**Formation energy and volume per atom of crystals of four elements**

The formation energy and volume per atom of 12 crystals of four elements were calculated with PBE, using VASP, and are given in the table. Mean atomic mass is taken from the formula alone.

| crystal | structure | formation energy (eV/atom) | mean atomic mass (u) | volume per atom (Å³) |
|---|---|---|---|---|
| Li2GaInI6 | Fm-3m | -0.594 | 96.0 | 42.2 |
| Tb5Dy3Al3Fe | P6_3mc | -0.230 | 118.2 | 25.8 |
| Lu2Y2S3O3 | C2 | -2.672 | 67.2 | 20.3 |
| NiPtAsI | P3m1 | -0.005 | 113.9 | 20.1 |
| PdIr3SiGe | Pmma | -0.201 | 130.6 | 14.6 |
| NaAlSiO4 | P6_3 | -2.731 | 20.3 | 14.5 |
| MnAlInCo | Imma | 0.024 | 63.9 | 14.4 |
| Ba2TaPO6 | P4/mmm | -2.449 | 58.3 | 13.9 |
| DyFe2SiC | Cmcm | -0.537 | 62.9 | 13.2 |
| CrCo2BSb | Cmcm | 0.080 | 60.5 | 12.6 |
| Zn4SiGeO8 | I-4 | -1.783 | 35.0 | 12.2 |
| AlGaSnO5 | P2/m | -2.115 | 36.9 | 11.7 |

On the whole, mean atomic mass follows volume per atom: the larger the volume per atom, the higher the mean atomic mass, with exceptions. NaAlSiO4 and CrCo2BSb go against this: NaAlSiO4 has the larger volume per atom (14.5 Å³ against 12.6 Å³) but the lower mean atomic mass (20.3 u against 60.5 u). Lu2Y2S3O3 and NiPtAsI differ little in volume per atom, 20.3 Å³ against 20.1 Å³, yet clearly in mean atomic mass, 67.2 u against 113.9 u.